### Computed mean nearest-neighbour distance, layer spacing and minimum direct gap for sheets that contain tellurium

Calculations with rev-vdW-DF2 in VASP 6.6.1 gave the mean nearest-neighbour distance, layer spacing and minimum direct gap listed here for 16 sheets that contain tellurium.

\begin{tabular}{lrrrr}
\hline
crystal & form & mean nearest-neighbour distance (Å) & layer spacing (Å) & minimum direct gap (eV) \\
\hline
Ge2TeSe & 2 layers & 2.687 & 5.97 & 0.801 \\
WMoTe3Se & 3 layers & 2.640 & 6.98 & 0.680 \\
WMoTe2S2 & 2 layers & 2.513 & 6.89 & 1.253 \\
PbBi2Te4 & 2 layers & 3.148 & 14.10 & 0.579 \\
WTeSe & parallel, Te over Se & 2.615 & 7.47 & 0.844 \\
GaTlTeSe & 2 layers & 2.689 & 8.35 & 0.577 \\
BiSb5Te7Se2 & 2 layers & 2.988 & 10.16 & 0.385 \\
ScGeSbTe4 & 2 layers & 2.932 & 13.76 & 0.234 \\
HgPbTe2 & parallel, Te over Hg & 2.914 & 8.48 & 0.406 \\
SnBiSbTe4 & parallel, Te over Bi & 3.093 & 14.32 & 0.535 \\
Hg4TeSO8 & 2 layers & 1.824 & 4.69 & 1.554 \\
GeSnTeS & 2 layers & 2.658 & 5.95 & 0.262 \\
ScSiTe3 & 2 layers & 2.573 & 7.09 & 0.876 \\
Al8Te2Se3S3 & 2 layers & 2.443 & 8.26 & 1.237 \\
Sc4Te5Se & 2 layers & 2.800 & 9.94 & 0.414 \\
Sc2TeSe2 & 2 layers & 2.739 & 9.62 & 0.929 \\
\hline
\end{tabular}

On the whole, the minimum direct gap fell as the mean nearest-neighbour distance rose, though not in every case. This did not hold for PbBi2Te4 and GeSnTeS. PbBi2Te4 had a larger mean nearest-neighbour distance (3.148 Å, against 2.658 Å for GeSnTeS), and yet its minimum direct gap was larger: 0.579 eV against 0.262 eV.

The tendency also failed for Sc2TeSe2 and WMoTe3Se. Here Sc2TeSe2 was the crystal with the larger mean nearest-neighbour distance, 2.739 Å compared with 2.640 Å, and still its minimum direct gap was larger than that of WMoTe3Se: 0.929 eV against 0.680 eV. Taken as a group, the 4 crystals that contain sulfur averaged 1.077 eV in minimum direct gap, the remaining ones 0.605 eV. At the top of the range in minimum direct gap stood Hg4TeSO8 with 1.554 eV, and at the bottom ScGeSbTe4 with 0.234 eV. Ge2TeSe (2.687 Å) and GeSnTeS (2.658 Å) were close in mean nearest-neighbour distance but far apart in minimum direct gap, at 0.801 eV and 0.262 eV.